This table gives calculated minimum direct gaps for 6 crystals that contain aluminium. The calculations used rev-vdW-DF2 and were run in CP2K 2026.2. Relaxation of the structures was done separately, with PBE+D3(BJ). The mean atomic mass is set by the formula alone, not by the calculations.

| crystal | minimum direct gap (eV) | mean atomic mass (u) |
|---|---|---|
| AlB7N8 (P-6m2) | 3.8 | 13 |
| AlB3N4 (Imm2) | 2.9 | 14 |
| AlIn2B3N6 (P-6) | 2.0 | 31 |
| Al2PBrCl2 (P2/m) | 1.9 | 39 |
| Sc2AlB3N6 (P-6) | 1.7 | 19 |
| AlB7As8 (P-6m2) | 0.6 | 44 |

As a rule, a larger minimum direct gap comes with a lower mean atomic mass here, with some exceptions. AlIn2B3N6 and Sc2AlB3N6 are an exception. AlIn2B3N6 has a larger minimum direct gap than Sc2AlB3N6 (2.0 eV and 1.7 eV), but a higher mean atomic mass (31 u and 19 u). The largest minimum direct gap belongs to AlB7N8 (3.8 eV), the smallest minimum direct gap to AlB7As8 (0.6 eV).